## The elastic constant C44 and transverse speed of sound of crystals that contain oxygen from calculation

The table lists the elastic constant C44 and transverse speed of sound of 16 crystals that contain oxygen, calculated with PBEsol in the unnamed code.

| crystal | structure | C44 (GPa) | transverse speed of sound (km/s) |
|---|---|---|---|
| CaWO4 | I4_1/a | 29 | 2.3 |
| Ba2ZrTiO6 | P4/mmm | 100 | 4.1 |
| AlGaIn2O6 | P-6m2 | 102 | 3.6 |
| Rb2IBrO6 | R3m | 15 | 1.8 |
| Ba3GaO | Pm-3m | 17 | 1.8 |
| MgV2O4 | spinel | 71 | 3.4 |
| YAlO3 | cubic perovskite | 153 | 5.2 |
| CsClO3 | R3m | 8 | 1.5 |
| CaInAsO | P6_3mc | 27 | 2.5 |
| InCuO2 | P6_3/mmc | 18 | 2.4 |
| Ca2LiReO6 | Fm-3m | 65 | 3.3 |
| ZrTiSnPbO6 | R3m | 26 | 2.4 |
| VO | Pm-3m | 122 | 5.4 |
| Ba3MgO | Pm-3m | 20 | 1.7 |
| VSiO4 | I4_1md | 162 | 5.7 |
| Sc3CuO | Pm-3m | 65 | 3.9 |

- The extremes of the transverse speed of sound were 5.7 km/s for VSiO4 and 1.5 km/s for CsClO3.
- Crystals with a higher elastic constant C44 mostly showed a higher transverse speed of sound as well.
- Against this tendency, the elastic constant C44 of CaWO4 (29 GPa) exceeded that of InCuO2 (18 GPa), while the transverse speed of sound of CaWO4, at 2.3 km/s, was lower than that of InCuO2, at 2.4 km/s.
- Averaged over the 3 crystals that contain vanadium, the transverse speed of sound was 4.8 km/s. The remaining crystals averaged 2.8 km/s.

Whether every crystal considered here can be synthesised was not addressed by these calculations, and some of them are known only in theory.